# Crystals of three elements and their calculated net spin moments per atom

For 10 crystals of three elements, the table gives the net spin moments per atom as obtained from r2SCAN calculations carried out with Quantum ESPRESSO. These calculations start from structures relaxed with PBEsol, not with the method used for the properties themselves. The mean atomic mass is simply obtained from the formula, whereas the other values come from the calculations.

```json
[
  {"crystal": "FeCo2Ni", "structure": "P4/mmm", "net moment per atom (μB)": 1.78, "mean atomic mass (u)": 58.10},
  {"crystal": "CoNiPt4", "structure": "P4/nmm", "net moment per atom (μB)": 0.75, "mean atomic mass (u)": 149.66},
  {"crystal": "ScFeO3", "structure": "P4mm", "net moment per atom (μB)": 1.00, "mean atomic mass (u)": 29.76},
  {"crystal": "CrAuS2", "structure": "R-3m", "net moment per atom (μB)": 0.00, "mean atomic mass (u)": 78.27},
  {"crystal": "Mg2CrB6", "structure": "P6/mmm", "net moment per atom (μB)": 0.25, "mean atomic mass (u)": 18.39},
  {"crystal": "FeNiB2", "structure": "P2_1/c", "net moment per atom (μB)": 0.39, "mean atomic mass (u)": 34.04},
  {"crystal": "MnFeCo2", "structure": "P4/mmm", "net moment per atom (μB)": 2.40, "mean atomic mass (u)": 57.16},
  {"crystal": "CrAgS2", "structure": "P-3m1", "net moment per atom (μB)": 0.75, "mean atomic mass (u)": 56.00},
  {"crystal": "CaTi2S4", "structure": "Imma", "net moment per atom (μB)": 0.29, "mean atomic mass (u)": 37.72},
  {"crystal": "FeCo3S8", "structure": "R-3", "net moment per atom (μB)": 0.25, "mean atomic mass (u)": 40.76}
]
```

The net spin moment per atom ranges from 0.00 μB for CrAuS2 to 2.40 μB for MnFeCo2. No clear trend links the mean atomic mass to the net spin moment per atom among the entries listed. Averaged over the 4 crystals that contain cobalt, the net spin moment per atom is 1.29 μB. For the remaining crystals the mean is 0.45 μB.